**Minimum optical phonon frequency, maximum zone-centre phonon frequency without LO shift and formation energy for a set of crystals of space group P-6m2 that contain bromine**

Calculated with PET-OMat-S in UPET 0.3.1, the minimum optical phonon frequency, maximum zone-centre phonon frequency without LO shift and formation energy of 12 crystals of space group P-6m2 that contain bromine are summarized in the following table.

| crystal | min. optical phonon at Γ (cm⁻¹) | max. phonon at Γ, no LO shift (cm⁻¹) | formation energy (eV/atom) |
|---|---|---|---|
| Rb4CuBiBr3 | −61.82 | 327.12 | −1.0450 |
| Ag3BrCl2 | −41.11 | 190.12 | −0.4952 |
| Cu2BiBr | −25.67 | 128.19 | 0.0893 |
| Ca2SbBr | 59.86 | 195.98 | −1.3307 |
| Ca2BiBr | 36.51 | 224.41 | −1.2263 |
| Sc2Ni2Br3N3 | −193.35 | 425.01 | −0.3755 |
| RbTiPBr2 | 65.77 | 294.27 | −1.0800 |
| K3BrCl2 | 50.75 | 176.37 | −1.9860 |
| Tl3BrCl2 | 19.62 | 148.53 | −1.0916 |
| Ca2AsBr | 73.25 | 204.56 | −1.4296 |
| Na3I2Br | 27.11 | 188.32 | −1.4428 |
| Rb4CuPBr3 | 21.38 | 507.28 | −1.1909 |

There is a clear tendency for the formation energy to be lower in crystals whose minimum optical phonon frequency is higher. Exceptions do occur. RbTiPBr2 has a higher minimum optical phonon frequency than Na3I2Br (65.77 cm⁻¹ against 27.11 cm⁻¹), yet its formation energy is higher (−1.0800 eV/atom against −1.4428 eV/atom). A steady rise of the formation energy is seen when one element is replaced by the next heavier one of its group: Ca2AsBr −1.4296 eV/atom, Ca2SbBr −1.3307 eV/atom, Ca2BiBr −1.2263 eV/atom.

As is customary, imaginary phonon frequencies are reported in the table as negative numbers, and any such value signals that the structure is not stable in this form.